Table of mean nearest-neighbour distance and surface energy for films with (100) faces that contain carbon

The following 8 films with (100) faces that contain carbon were calculated with PET-OMat-S, using UPET. For each crystal the table shows the mean nearest-neighbour distance and surface energy.

| crystal | crystal structure | film | mean nearest-neighbour distance (Å) | surface energy (J/m²) |
|---|---|---|---|---|
| Hf6CN5(100) | C2/m | 20.3 Å | 2.2380 | 1.0 |
| Nb2CN(100) | C2/m | 6.7 Å | 2.1594 | 1.1 |
| SrCo2SeC(100) | I4mm | 5.4 Å | 2.1505 | 0.9 |
| Nb3MoCN2(100) | I4mm | 8.7 Å | 2.1184 | 1.3 |
| VWC(100) | Pmn2_1 | 7.4 Å | 2.0127 | 3.3 |
| NbCr3C4(100) | C2/m | 9.6 Å | 1.9334 | 2.1 |
| Al2CO(100) | Ima2 | 7.9 Å | 1.8849 | 1.5 |
| Co2C(100) | Pnnm | 4.3 Å | 1.8664 | 2.2 |

- Crystals with a higher surface energy mostly have a smaller mean nearest-neighbour distance, though this is a tendency and not a strict rule.
- Compare VWC(100) with Al2CO(100). Although VWC(100) has the higher surface energy (3.3 J/m² versus 1.5 J/m²), its mean nearest-neighbour distance of 2.0127 Å is larger than the 1.8849 Å of Al2CO(100).
- The mean nearest-neighbour distance is largest for Hf6CN5(100) (2.2380 Å) and smallest for Co2C(100) (1.8664 Å).